# Band gap, ionisation energy and electron affinity across films with (100) faces

The table lists the band gap, ionisation energy and electron affinity of 6 films with (100) faces, calculated with PBE in SIESTA. The crystal structures had been relaxed beforehand with PBEsol.

```
crystal        crystal structure             film  band gap (eV)  ionisation energy (eV)  electron affinity (eV)
SiGeSn(100)                 C2/m  6.2 Å, H-capped           0.97                    4.67                   3.704
LiBeAs(100)               P4/nmm           14.9 Å           1.27                    4.10                   2.830
ZrO2(100)                 Pca2_1            5.3 Å           3.73                    7.16                   3.426
Si3Ge2C(100)               I-4m2  5.5 Å, H-capped           0.61                    4.13                   3.524
MgHg4Te5(100)              I-4m2            9.2 Å           1.14                    5.09                   3.950
ZnCd2S3(100)                  C2           12.0 Å           2.03                    6.03                   4.005
```

The band gap ranges from 0.61 eV for Si3Ge2C(100) to 3.73 eV for ZrO2(100). Crystals with a higher ionisation energy tend to have a larger band gap as well. SiGeSn(100) and LiBeAs(100) run against this tendency. The ionisation energy of SiGeSn(100) is higher (4.67 eV against 4.10 eV), yet its band gap is smaller (0.97 eV against 1.27 eV).